We consider here 12 crystals that contain titanium, whose volume per atom, maximum atomic spin moment and formation energy were computed with PBE+U in VASP and are listed in the table that follows.

```json
[
  {"crystal": "Li2TiMnF8 (I-4)", "volume per atom (Å³)": 10.75, "max. spin moment of an atom (μB)": 4.7, "formation energy (eV/atom)": -3.325},
  {"crystal": "KTiCr2F11 (C2/m)", "volume per atom (Å³)": 14.79, "max. spin moment of an atom (μB)": 2.9, "formation energy (eV/atom)": -3.166},
  {"crystal": "K6TiMn2F18 (P-3m1)", "volume per atom (Å³)": 17.99, "max. spin moment of an atom (μB)": 3.0, "formation energy (eV/atom)": -3.071},
  {"crystal": "TiVO3 (R3c)", "volume per atom (Å³)": 10.85, "max. spin moment of an atom (μB)": 2.5, "formation energy (eV/atom)": -2.983},
  {"crystal": "Ti2MnCrO6 (P1)", "volume per atom (Å³)": 11.21, "max. spin moment of an atom (μB)": 4.6, "formation energy (eV/atom)": -2.913},
  {"crystal": "Ca3TiFe2O8 (P2_1)", "volume per atom (Å³)": 12.35, "max. spin moment of an atom (μB)": 4.3, "formation energy (eV/atom)": -2.860},
  {"crystal": "LiTiFeO4 (Imma)", "volume per atom (Å³)": 10.84, "max. spin moment of an atom (μB)": 4.3, "formation energy (eV/atom)": -2.629},
  {"crystal": "TiInFeO4 (Imma)", "volume per atom (Å³)": 12.58, "max. spin moment of an atom (μB)": 3.7, "formation energy (eV/atom)": -2.312},
  {"crystal": "TiCr2Ag6F18 (P-3m1)", "volume per atom (Å³)": 15.00, "max. spin moment of an atom (μB)": 2.9, "formation energy (eV/atom)": -2.264},
  {"crystal": "NaTiNiO4 (Imma)", "volume per atom (Å³)": 11.75, "max. spin moment of an atom (μB)": 1.4, "formation energy (eV/atom)": -2.234},
  {"crystal": "GdTiB3C (Pbam)", "volume per atom (Å³)": 10.27, "max. spin moment of an atom (μB)": 6.9, "formation energy (eV/atom)": -0.496},
  {"crystal": "Gd3TiCo (C2/m)", "volume per atom (Å³)": 25.34, "max. spin moment of an atom (μB)": 7.1, "formation energy (eV/atom)": 0.059}
]
```

One looks in vain here for a systematic link between the formation energy and the maximum atomic spin moment. A mean formation energy of -3.103 eV/atom is found for the 3 crystals that contain manganese, and one of -2.098 eV/atom for the remaining crystals. The formation energy is highest for Gd3TiCo, with 0.059 eV/atom, and lowest for Li2TiMnF8, with -3.325 eV/atom.